## Point defects in crystals that contain tellurium: maximum shift of a host atom and outward shift of the neighbours

Calculations with MACE 0.3.16 at the MACE-MPA-0+D3(BJ) level have now been completed for 13 point defects in crystals that contain tellurium, and the table gives their maximum shift of a host atom and outward shift of the neighbours.

| crystal | crystal structure | defect | max. shift of a host atom (Å) | mean outward shift of neighbours (Å) |
|---|---|---|---|---|
| WTeS | P-6m2 | Te vacancy, cell of 23 atoms | 0.2 | -0.18 |
| Ga8Te4Se3S | P3m1 | S-on-Te antisite (site 3 of 4), cell of 48 atoms | 0.2 | -0.15 |
| BiSb3Te6 | Pm | Sb vacancy (site 3 of 3), cell of 29 atoms | 0.2 | -0.09 |
| Sb2Te2O | C2/m | Sb-on-Te antisite (site 2 of 2), cell of 30 atoms | 0.1 | -0.09 |
| CdTe | zinc blende | Cd-on-Te antisite, cell of 32 atoms | 0.0 | -0.03 |
| Bi3SbTe4S2 | R3m | Te-on-Bi antisite (site 1 of 3), cell of 30 atoms | 0.2 | -0.01 |
| GeSb2Te2Se2 | – | Te-on-Se antisite (3-fold site), sheet, cell of 28 atoms | 0.1 | 0.04 |
| WMoTe2S2 | P3m1 | Te-on-S antisite (next to 3 Mo), cell of 24 atoms | 0.1 | 0.06 |
| Mo2TeSe2S | P3m1 | Se vacancy (site 1 of 2), +1.6% biaxial strain in the (0001) plane, cell of 23 atoms | 0.1 | 0.08 |
| Mo2Te2SeS | P3m1 | Te-on-S antisite, cell of 24 atoms | 0.1 | 0.12 |
| Cd3TeSeS | P3m1 | Te-on-Se antisite (site 2 of 2), cell of 36 atoms | 0.1 | 0.14 |
| Ce2TeS2 | P-3m1 | Te vacancy, cell of 29 atoms | 0.3 | 0.26 |
| Al2TeC | R3m | Al vacancy (4-fold site), cell of 27 atoms | 0.3 | 0.29 |

The largest outward shift of the neighbours in the table belongs to the Al vacancy in Al2TeC, at 0.29 Å, and the smallest to the Te vacancy in WTeS, at -0.18 Å. In this table, outward shift of the neighbours and maximum shift of a host atom show no clear relation to each other.